The table below lists Poisson's ratio, volume per atom, shear modulus and Debye temperature for 19 crystals that contain nickel. All values are calculated, using PET-OMat-S in UPET.

```
crystal              Poisson's ratio  volume per atom (Å³)  shear modulus (GPa)  elastic Debye temperature (K)
Al9Co4Ni2 (R3)                  0.26                 13.71                76.18                          550.2
Al4Ni3Cu (P4/mmm)               0.30                 12.27                67.49                          488.6
MnNi4 (I4/mmm)                  0.18                 10.80                93.60                          481.0
Ti2CoNiGe2 (Pmn2_1)             0.30                 13.93                73.26                          443.0
Ni6Cu2C (Fm-3m)                 0.34                 10.50                72.36                          441.8
Co6NiIr (P-6m2)                 0.27                 11.38                95.86                          434.4
Co2NiIr (P2_1/m)                0.27                 11.93               108.73                          422.1
Co2NiS4 (C2/m)                  0.31                 14.10                46.92                          416.9
NiIrSi2 (Pmn2_1)                0.31                 13.54                83.11                          414.8
V2Ni5Pd5 (Pmmm)                 0.31                 13.03                80.29                          403.8
CoNiCu2 (Cmmm)                  0.34                 11.30                62.26                          391.8
MnFeNi4Pt2 (Pmm2)               0.28                 12.54                91.32                          391.1
Co2NiPtSi8 (P2/m)               0.38                 13.72                43.84                          378.9
TiNiW2Ge8 (Pm)                  0.25                 16.31                67.12                          357.1
MgNi4S6 (R-3)                   0.37                 14.81                29.76                          347.6
NiPd2Rh (Pmm2)                  0.33                 14.02                65.67                          337.1
NbNi4Sn (F-43m)                 0.38                 13.30                47.19                          319.6
NiCuPdSn (Pmm2)                 0.38                 14.66                36.21                          263.5
ZnNiSn2 (P-3m1)                 0.32                 19.72                30.99                          248.9
```

- The 3 crystals that contain tin have a mean Poisson's ratio of 0.36. The others average 0.30.
- Crystals with a higher Poisson's ratio mostly have a lower shear modulus. It's a tendency, not a rule.
- Compare NiIrSi2 with TiNiW2Ge8. NiIrSi2 has a higher Poisson's ratio (0.31 against 0.25). Its shear modulus, though, is higher: 83.11 GPa against 67.12 GPa.